**Computed density of states near the Fermi level, net spin moment per atom, surface energy and work function of films with (100) faces**

The table lists 7 films with (100) faces with their density of states near the Fermi level, net spin moment per atom, surface energy and work function. All values were calculated with PBEsol in GPAW.

| crystal | crystal structure | film | DOS within 0.2 eV of the Fermi level (states/eV per atom) | net moment per atom (μB) | surface energy (J/m²) | work function (eV) |
|---|---|---|---|---|---|---|
| Mn2Sb(100) | P4/nmm | 9.7 Å | 1.2 | 1.5 | 1.552 | 4.3 |
| MnGaFeBi(100) | Pmn2_1 | 4.1 Å | 1.0 | 1.4 | 0.998 | 4.3 |
| Co3Cu(100) | I4/mmm | 3.5 Å | 1.1 | 1.3 | 2.463 | 4.8 |
| CsMnP(100) | P4/nmm | 9.5 Å | 0.7 | 0.7 | 0.579 | 2.2 |
| TaVO4(100) | I-4m2 | 7.7 Å | 0.5 | 0.3 | 0.897 | 4.4 |
| TiVO4(100) | P-42_1m | 4.6 Å | 0.4 | 0.2 | 0.834 | 5.2 |
| VAl3(100) | I4/mmm | 7.5 Å | 0.7 | 0.1 | 2.076 | 4.5 |

The net spin moment per atom reaches its maximum for Mn2Sb(100) and its minimum for VAl3(100). The two values are 1.5 μB and 0.1 μB. On the whole, the net spin moment per atom is larger where the density of states near the Fermi level is higher. This is a tendency, not a law. VAl3(100) is an exception. Its density of states near the Fermi level is higher than that of TaVO4(100) (0.7 states/eV per atom against 0.5 states/eV per atom). Yet its net spin moment per atom, 0.1 μB, is smaller than that of TaVO4(100), 0.3 μB. We may divide the table into two groups. The 3 crystals that contain vanadium have a mean net spin moment per atom of 0.2 μB. The others have one of 1.2 μB.